We calculated the mean nearest-neighbour distance and surface energy of 10 films with (111) faces that contain iron with PET-OMat-S in UPET 0.3.1. The results are collected in the table below.

| crystal | crystal structure | film | mean nearest-neighbour distance (Å) | surface energy (J/m²) |
|---|---|---|---|---|
| FePt3(111) | Cu3Au type | 6.7 Å | 2.7141 | 1.63 |
| FePd3(111) | Cu3Au type | 9.0 Å | 2.6467 | 1.43 |
| Fe3Pt(111) | Cu3Au type | 6.5 Å | 2.5986 | 1.96 |
| Fe3Pd(111) | Cu3Au type | 8.6 Å | 2.5572 | 1.85 |
| GaFe3(111) | Cu3Au type | 6.2 Å | 2.5332 | 1.84 |
| Fe3Ge(111) | Cu3Au type | 4.1 Å | 2.4717 | 1.58 |
| FeNi3(111) | Cu3Au type | 6.1 Å | 2.4716 | 2.11 |
| FeCo3(111) | Cu3Au type | 8.0 Å | 2.4643 | 2.15 |
| Fe3Ni(111) | Cu3Au type | 4.0 Å | 2.4529 | 2.20 |
| Fe(111) | fcc | 11.8 Å | 2.4442 | 2.49 |

In general, the surface energy is lower where the mean nearest-neighbour distance is larger, although there are exceptions. Compare Fe3Pt(111) and Fe3Ge(111). Fe3Pt(111) has the larger mean nearest-neighbour distance, 2.5986 Å against 2.4717 Å. Its surface energy, however, is higher: 1.96 J/m² against 1.58 J/m².

The largest mean nearest-neighbour distance in the table belongs to FePt3(111) (2.7141 Å), and the smallest to Fe(111) (2.4442 Å). For Fe3Ge(111) and FeNi3(111), the mean nearest-neighbour distance is 2.4717 Å and 2.4716 Å, respectively, which is nearly the same. The surface energy is 1.58 J/m² and 2.11 J/m², which is clearly different.